Computed ionisation energy and mean nearest-neighbour distance across films that contain indium

The ionisation energy and mean nearest-neighbour distance of 9 films that contain indium follow, all computed in SIESTA 5.4.2 with PBEsol.

```
crystal,crystal structure,film,ionisation energy (eV),mean nearest-neighbour distance (Å)
In2O3(0001),R-3c,9.8 Å,7.0,2.1033
Ti2InN3(10-10),P-3m1,5.3 Å,5.5,1.8846
GaInP2(11-20),P3m1,8.0 Å,5.3,2.3984
InN(10-10),wurtzite,12.4 Å,5.2,2.1269
InCuTeS(11-20),R3m,4.2 Å,5.1,2.3994
Ga2InSbAs2(11-20),P3m1,6.4 Å,4.8,2.5484
InAlSb2(11-20),R3m,6.7 Å,4.7,2.7197
CaIn2P2(11-20),P6_3/mmc,4.0 Å,4.0,2.5641
ScInN2(001),I4_1/amd,9.1 Å,3.8,2.2130
```

As a rule, where the ionisation energy is higher, the mean nearest-neighbour distance is smaller. Not every pair follows the rule. The ionisation energy of Ga2InSbAs2(11-20) is higher than that of ScInN2(001), 4.8 eV against 3.8 eV, yet its mean nearest-neighbour distance, 2.5484 Å, is larger than that of ScInN2(001), 2.2130 Å. The largest mean nearest-neighbour distance belongs to InAlSb2(11-20) (2.7197 Å), the smallest to Ti2InN3(10-10) (1.8846 Å).